Calculated maximum zone-centre phonon frequency without LO shift, mean nearest-neighbour distance and density for crystals of space group P-6m2 that contain nitrogen

This table gives the maximum zone-centre phonon frequency without LO shift, mean nearest-neighbour distance and density of 11 crystals of space group P-6m2 that contain nitrogen. The values are results of calculations with PET-OMat-S in UPET 0.3.1. Unlike the other columns, the mean atomic mass requires no calculation. The formula determines it.

```
crystal,mean atomic mass (u),"max. phonon at Γ, no LO shift (cm⁻¹)",mean nearest-neighbour distance (Å),density (g/cm³)
YBe2BrN2,35.81,609,2.0426,4.763
Nb4VN5,49.26,653,2.2040,7.684
Cd3BiAs2N,101.44,337,2.4928,6.172
LiVNCl,26.83,599,2.2262,3.681
TaNiN2,66.91,545,2.1619,10.803
ZrTa4N5,88.51,601,2.2326,13.136
NbW2CN2,83.44,641,2.2050,12.976
Cr5W2N7,51.84,614,2.0720,9.707
HfTi3AlN3,48.89,578,2.2216,6.720
InAlN2,42.45,653,2.0684,5.460
Na6AsN,28.36,263,2.6791,2.187
```

The maximum zone-centre phonon frequency without LO shift and the mean nearest-neighbour distance tend to move in opposite directions. Where the maximum zone-centre phonon frequency without LO shift is higher, the mean nearest-neighbour distance is mostly smaller. Not every pair follows this. Nb4VN5 has a maximum zone-centre phonon frequency without LO shift of 653 cm⁻¹, and YBe2BrN2 one of 609 cm⁻¹. The mean nearest-neighbour distance of Nb4VN5 is larger, however, at 2.2040 Å compared with 2.0426 Å. Another exception appears when ZrTa4N5 is compared with TaNiN2. ZrTa4N5 has a higher maximum zone-centre phonon frequency without LO shift (601 cm⁻¹ against 545 cm⁻¹). Its mean nearest-neighbour distance is still larger (2.2326 Å against 2.1619 Å).